## Crystals of three elements and their calculated maximum atomic spin moments

The maximum atomic spin moments of 13 crystals of three elements were calculated with HSE06, using VASP 6.6.1, and are collected in the table. Structural relaxation preceded the calculations and was carried out with rev-vdW-DF2. Mean atomic masses were determined from the formulas and are not computed results.

| crystal | mean atomic mass (u) | max. spin moment of an atom (μB) |
|---|---|---|
| MnPS3 (C2/m) | 36.4 | 4.4 |
| CdFeO2 (P4/mmm) | 50.1 | 3.7 |
| VWS4 (P-6m2) | 60.5 | 1.1 |
| MnPtS4 (P2/m) | 63.0 | 3.5 |
| CuSn7O8 (Cm) | 63.9 | 0.5 |
| NiPSe3 (R-3) | 65.3 | 1.4 |
| CrAsSe3 (C2/m) | 72.8 | 3.1 |
| HfVSe4 (C2/m) | 90.9 | 1.7 |
| V2SbTe2 (P6_3/mmc) | 95.8 | 2.0 |
| Hf2VSe6 (P-3m1) | 98.0 | 1.4 |
| CrPt3Se8 (P2/m) | 105.8 | 3.1 |
| CrPtTe4 (P2/m) | 126.2 | 3.2 |
| MnBiTe3 (C2/m) | 129.3 | 3.9 |

With 4.4 μB, MnPS3 shows the largest maximum atomic spin moment of the crystals listed, whereas CuSn7O8 shows the smallest maximum atomic spin moment, 0.5 μB. The mean atomic mass shows no systematic dependence on the maximum atomic spin moment among these crystals. Averaged over the 3 crystals that contain manganese, the maximum atomic spin moment is 3.9 μB. For the remaining crystals, the mean is 2.1 μB.